Densities of states near the Fermi level across crystals that contain zirconium

For 7 crystals that contain zirconium I calculated the densities of states near the Fermi level with PBE, using SIESTA 5.4.2. The results are in the table below. Before these calculations, the structures had been relaxed with LDA. The mean atomic mass needs no calculation and follows directly from each formula.

\begin{tabular}{lrr}
\hline
crystal & DOS within 0.2 eV of the Fermi level (states/eV per atom) & mean atomic mass (u) \\
\hline
ZrAgIr4 (F-43m) & 1.085 & 161.3 \\
ZrVSiGe (Pmm2) & 0.538 & 60.7 \\
ZrNbSiGe (Pmm2) & 0.476 & 71.2 \\
ZrTi3Si4 (Pmm2) & 0.452 & 43.4 \\
ZrTaSiGe (Pmm2) & 0.449 & 93.2 \\
Zr2HfTiSi4 (Pmm2) & 0.404 & 65.1 \\
ZrHfSiGe (Pmm2) & 0.365 & 92.6 \\
\hline
\end{tabular}

Of all entries, ZrAgIr4 has the highest density of states near the Fermi level, at 1.085 states/eV per atom, and ZrHfSiGe has the lowest, at 0.365 states/eV per atom. Density of states near the Fermi level does not follow mean atomic mass in any obvious way in these data.